## Table of band gaps for crystals that contain bromine

For 12 crystals that contain bromine, the table gives the band gaps as calculated with PW91. The calculations were run in PySCF. The calculations start from structures that were relaxed earlier with PBEsol. No calculation is involved in the mean atomic mass, which is obtained from the formula.

| crystal | band gap (eV) | mean atomic mass (u) |
|---|---|---|
| CsKAg4IBrCl4 (Pm) | 2.2 | 79.3 |
| CsAuBr2Cl (Cm) | 0.3 | 105.0 |
| K2Ag4IBrCl4 (Pm) | 2.0 | 71.5 |
| Cs3I2Br (Cmmm) | 4.0 | 122.1 |
| TlBr (CsCl type) | 1.6 | 142.1 |
| Rb2SnBr6 (Fm-3m) | 1.1 | 85.5 |
| Rb2SnBr4Cl2 (I4/mmm) | 1.3 | 75.6 |
| PbBr2 (rutile) | 2.6 | 122.3 |
| Cs2Ag4IBrCl4 (Pm) | 2.2 | 87.2 |
| Cs2CdSnBr5Cl (Amm2) | 0.6 | 93.2 |
| Rb2SnBr2Cl4 (I4/mmm) | 1.8 | 65.7 |
| Rb2SnBrCl5 (I4mm) | 2.0 | 60.8 |

Of the crystals in the table, Cs3I2Br has the largest band gap, at 4.0 eV, and CsAuBr2Cl has the smallest, at 0.3 eV. In this table, the band gap and the mean atomic mass show no clear relation to each other.